### Young's modulus, effective hole mass, effective electron mass and elastic constant C11 of crystals that contain magnesium

This table holds Young's modulus, effective hole mass, effective electron mass and elastic constant C11 for 9 crystals that contain magnesium. The values come from PBEsol+D3(BJ) calculations run in SIESTA.

```
crystal	structure	Young's modulus (GPa)	hole mass (mₑ)	electron mass (mₑ)	C11 (GPa)
Ca2MgO3	P-3m1	222.6	0.879	0.64	242.7
MgO	rock salt	333.6	0.848	0.34	335.7
MgS	rock salt	147.8	0.482	0.32	180.8
MgZnSe2	P3m1	46.8	0.362	0.14	77.8
MgZnSe2	P6_3mc	45.3	0.352	0.13	81.3
Mg4CdTeS4	R3m	17.0	0.333	0.20	78.1
MgCd3Se2S2	R3m	40.7	0.307	0.12	85.0
Mg2HgTe2Se	I-4m2	30.5	0.260	0.10	66.7
MgCd4Se5	I-4m2	38.7	0.252	0.09	79.3
```

The effective hole mass and the Young's modulus tend to rise together: a larger effective hole mass usually comes with a higher Young's modulus. An exception appears with Mg4CdTeS4 (effective hole mass 0.333 mₑ, Young's modulus 17.0 GPa) and MgCd4Se5 (effective hole mass 0.252 mₑ, Young's modulus 38.7 GPa): the crystal with the larger effective hole mass, Mg4CdTeS4, has the lower Young's modulus.

Averaged over the 5 crystals that contain selenium, the Young's modulus is 40.4 GPa, against 180.2 GPa for the rest. The highest Young's modulus in the table belongs to MgO, at 333.6 GPa. At the other end is Mg4CdTeS4, with 17.0 GPa.